The table lists the minimum optical phonon frequency, Young's modulus and mean nearest-neighbour distance of 10 crystals that contain zirconium, calculated with PET-OMAD-S in UPET 0.3.1.

```
crystal     structure  min. optical phonon at Γ (cm⁻¹)  Young's modulus (GPa)  mean nearest-neighbour distance (Å)
ZrSe          WC type                            236.1                  192.4                                2.720
Zr3HfC2N2          Cm                            142.5                  378.8                                2.282
ZrTi2WN2         Amm2                            116.8                  317.3                                2.062
ZrVWC2            R3m                            103.3                  279.3                                2.127
ZrHfO4         I4_1/a                             89.6                  201.7                                2.053
ZrTaCu2         P-6m2                             56.3                   48.4                                2.767
ZrHfIn           Ima2                             55.3                  136.8                                2.863
ZrHf3Al2C2       P3m1                             52.4                  214.4                                2.436
ZrTaSi2          Pmmm                            -97.5                  145.2                                2.647
ZrTaV2N4         R-3m                           -210.2                  280.2                                2.116
```

Of the crystals in the table, ZrHfIn has the largest mean nearest-neighbour distance, at 2.863 Å, and ZrHfO4 has the smallest mean nearest-neighbour distance, at 2.053 Å. There is an inverse tendency: where the mean nearest-neighbour distance is larger, the Young's modulus is usually lower. Compare Zr3HfC2N2 and ZrHfO4: the mean nearest-neighbour distance is 2.282 Å for Zr3HfC2N2 and 2.053 Å for ZrHfO4, so Zr3HfC2N2 has the larger mean nearest-neighbour distance. Its Young's modulus is nevertheless higher, at 378.8 GPa against 201.7 GPa. Negative phonon frequencies in the table correspond to imaginary modes. They mark the structure as unstable in the form considered here.